Calculated density, mean nearest-neighbour distance and band gap of crystals of space group P-4m2 that contain tellurium

The following table contains density, mean nearest-neighbour distance and band gap for 11 crystals of space group P-4m2 that contain tellurium. The values were calculated with GPAW at the PBE+D3(BJ) level. The mean atomic mass is not a result of the calculations but follows directly from the formula.

| crystal | density (g/cm³) | mean nearest-neighbour distance (Å) | mean atomic mass (u) | band gap (eV) |
|---|---|---|---|---|
| Pb2TeSe | 5.922 | 3.0049 | 155.24 | 0.3 |
| CuBiTe2 | 7.525 | 2.9302 | 131.93 | 0.0 |
| YCuTe2 | 6.687 | 2.8817 | 101.91 | 0.0 |
| InCuTe2 | 6.718 | 2.7957 | 108.39 | 0.0 |
| MgCdTe2 | 4.854 | 2.7815 | 97.98 | 1.6 |
| Hg2TeSe | 7.820 | 2.7312 | 151.94 | 0.0 |
| Cd2TeSe | 5.728 | 2.6988 | 107.85 | 0.5 |
| Mg2TeSe | 3.631 | 2.6294 | 63.80 | 2.1 |
| Cd2TeS | 5.444 | 2.6225 | 96.12 | 0.5 |
| Zn2TeSe | 5.543 | 2.5125 | 84.33 | 1.0 |
| Zn2TeS | 5.139 | 2.4322 | 72.60 | 1.0 |

Crystals with a larger mean nearest-neighbour distance tend to have a higher mean atomic mass as well. Against this trend, the mean atomic mass of YCuTe2 (101.91 u) is lower than that of Hg2TeSe (151.94 u), even though the mean nearest-neighbour distance of YCuTe2 (2.8817 Å) is larger than that of Hg2TeSe (2.7312 Å). A steady rise of the mean nearest-neighbour distance is observed down the group in the series Zn2TeSe 2.5125 Å, Cd2TeSe 2.6988 Å, Hg2TeSe 2.7312 Å, in which only one element is changed.